This section collects the formation energy and volume per atom of 15 crystals of space group Fm-3m. Every value was obtained from SevenNet-0+D3(BJ) calculations carried out in SevenNet 0.13.0.

| crystal | formation energy (eV/atom) | volume per atom (Å³) |
|---|---|---|
| Ba2ZrHfO6 | −3.44 | 14.87 |
| Sr2ZrHfO6 | −3.40 | 14.27 |
| Ba2ZrTiO6 | −3.29 | 13.94 |
| Sr2TaAlO6 | −3.21 | 11.91 |
| Ba2NbAlO6 | −3.01 | 12.91 |
| Ba2TaBiO6 | −2.65 | 16.14 |
| K2TaNbO6 | −2.65 | 13.01 |
| Cs2InAgF6 | −2.40 | 19.15 |
| Cs2PdF6 | −2.12 | 20.18 |
| Rb2PdF6 | −2.11 | 17.61 |
| K2PdF6 | −2.10 | 15.90 |
| Na2PdF6 | −1.91 | 13.70 |
| Cs2InAgCl6 | −1.57 | 29.18 |
| Cs2InAgBr6 | −1.40 | 33.90 |
| Rb2PtI6 | −1.12 | 38.04 |

On the whole, the formation energy follows the volume per atom, with crystals of larger volume per atom mostly showing a higher formation energy. The trend does not hold for every pair. For Ba2TaBiO6 the volume per atom is 16.14 Å³, larger than the 13.70 Å³ of Na2PdF6, but the formation energy of Ba2TaBiO6 is −2.65 eV/atom, which is lower than the −1.91 eV/atom found for Na2PdF6. For the 7 crystals that contain oxygen, the formation energy averages −3.09 eV/atom. The remaining entries average −1.84 eV/atom. The volume per atom is nearly identical for Ba2ZrTiO6 and Na2PdF6, at 13.94 Å³ and 13.70 Å³, but their formation energy differs markedly, being −3.29 eV/atom and −1.91 eV/atom respectively. The formation energy increases monotonically along Cs2InAgF6 −2.40 eV/atom, Cs2InAgCl6 −1.57 eV/atom, Cs2InAgBr6 −1.40 eV/atom, in which one element is replaced by the next heavier member of its group.

It should be kept in mind that such calculations say nothing about whether each of these crystals can be made. Some are known only on paper.